Calculations with r2SCAN in the unnamed code provide the elastic constant C33, longitudinal speed of sound, elastic constant C13 and effective hole mass of 18 crystals that contain zinc, which are set out in the table below.

```
crystal           C33 (GPa)  longitudinal speed of sound (km/s)  C13 (GPa)  hole mass (mₑ)
K2ZnCdP2 (P-6m2)         41                                 4.6      10.85            0.19
ZnCdHgTe3 (P3m1)         76                                 3.2      27.91            0.12
Zn2TeSe (R3m)           106                                 4.1      31.95            0.24
ZnBe3Te2S2 (R3m)        150                                 5.5      32.43            0.36
Zn4TeSe3 (P3m1)         119                                 4.3      33.45            0.31
ZnAlGaSe4 (I-4)          71                                 4.2      34.74            0.40
MgZnSe2 (P3m1)          101                                 4.5      35.95            0.41
ZnSe (R3m)              125                                 4.5      36.98            0.34
Zn3TeS2 (P3m1)          126                                 4.7      37.06            0.29
ZnCdHgSe3 (P3m1)         96                                 3.5      38.50            0.13
ZnBe3SeS3 (R3m)         193                                 6.8      41.44            0.46
ZnCd5SeS5 (P31m)        100                                 4.2      43.78            0.41
ZnS (R3m)               150                                 5.5      44.97            0.44
ZnGeAs2 (I-42d)         110                                 4.9      50.12            0.09
ZnSnP2 (I-42d)          114                                 5.4      54.09            0.18
ZnSiN2 (R3m)            381                                 8.2      91.18            0.68
Mg2ZnCdO4 (P3m1)        196                                 6.1      94.29            1.26
ZnSnO3 (R3c)            272                                 6.7     128.30            2.25
```

- The longitudinal speed of sound and the elastic constant C33 broadly move together in this set, so that crystals with a higher longitudinal speed of sound mostly show a higher elastic constant C33 as well.
- An exception can be seen in K2ZnCdP2 compared with Zn2TeSe, since K2ZnCdP2 has a higher longitudinal speed of sound (4.6 km/s as opposed to 4.1 km/s) but a lower elastic constant C33 (41 GPa as opposed to 106 GPa).
- The highest longitudinal speed of sound in the table is found for ZnSiN2, namely 8.2 km/s, and the lowest for ZnCdHgTe3, namely 3.2 km/s.